### Computed band gap, ionisation energy and electron affinity for a set of films that contain selenium

For each of 9 films that contain selenium, the table gives the band gap, ionisation energy and electron affinity as calculated with AM05 in SIESTA. Crystal structures were relaxed beforehand with PBE.

```
crystal          crystal structure   film  band gap (eV)  ionisation energy (eV)  electron affinity (eV)
Li3LaSeC(11-20)               P3m1  6.1 Å           1.04                    2.86                   1.815
Pb5SeS4(100)                  Immm  4.3 Å           1.70                    4.72                   3.023
Mg5TeSe3S(100)                Imm2  8.6 Å           2.19                    5.33                   3.143
MgCdSe2(11-20)                P3m1  4.3 Å           2.85                    6.19                   3.344
Mg4CdSe5(11-20)                R3m  8.5 Å           2.42                    5.95                   3.528
GaAgSe2(110)                 I-42d  4.3 Å           2.29                    5.96                   3.667
ZnSe(110)              zinc blende  8.1 Å           2.10                    5.82                   3.720
InCuSe2(110)                 I-42d  6.2 Å           0.86                    5.11                   4.246
CdHg4Se5(100)                I-4m2  6.6 Å           1.03                    5.37                   4.347
```

MgCdSe2(11-20) has the largest band gap in the table, 2.85 eV. The smallest is that of InCuSe2(110), 0.86 eV. Crystals with a higher ionisation energy tend to have a larger band gap.

An exception is InCuSe2(110): its ionisation energy is higher than that of Li3LaSeC(11-20) (5.11 eV against 2.86 eV), yet its band gap is smaller (0.86 eV against 1.04 eV). A further exception is CdHg4Se5(100). Its ionisation energy of 5.37 eV is higher than the 4.72 eV of Pb5SeS4(100), yet its band gap of 1.03 eV is smaller than the 1.70 eV of Pb5SeS4(100). Mg5TeSe3S(100) and CdHg4Se5(100) have almost the same ionisation energy (5.33 eV and 5.37 eV) but clearly different band gap (2.19 eV and 1.03 eV). For the 3 members that contain magnesium, the mean band gap is 2.49 eV. For all other members it is 1.50 eV.